The following table gathers 8 crystals of space group P-3m1 that contain selenium, together with their band gaps as calculated at the PBEsol level in FLEUR. The column with the mean atomic mass is derived from the formula and does not come from the calculations. Keep in mind that PBEsol usually gives band gaps smaller than those found in measurements.

| crystal | band gap (eV) | mean atomic mass (u) |
|---|---|---|
| GePb2Se3 | 0.0 | 120.66 |
| SnPb2Se3 | 0.0 | 128.34 |
| In2Se3 | 0.0 | 93.31 |
| Nd2SeO2 | 0.0 | 79.89 |
| Pb6SeS5 | 0.2 | 123.54 |
| Bi2Se3 | 0.4 | 130.97 |
| Y2Se3 | 1.0 | 82.95 |
| La2Se3 | 1.7 | 102.95 |

For the 3 crystals in the table that contain lead, the band gap averages 0.1 eV. The other crystals have a mean band gap of 0.6 eV. A plot of the mean atomic mass against the band gap would show the points scattered without a clear trend.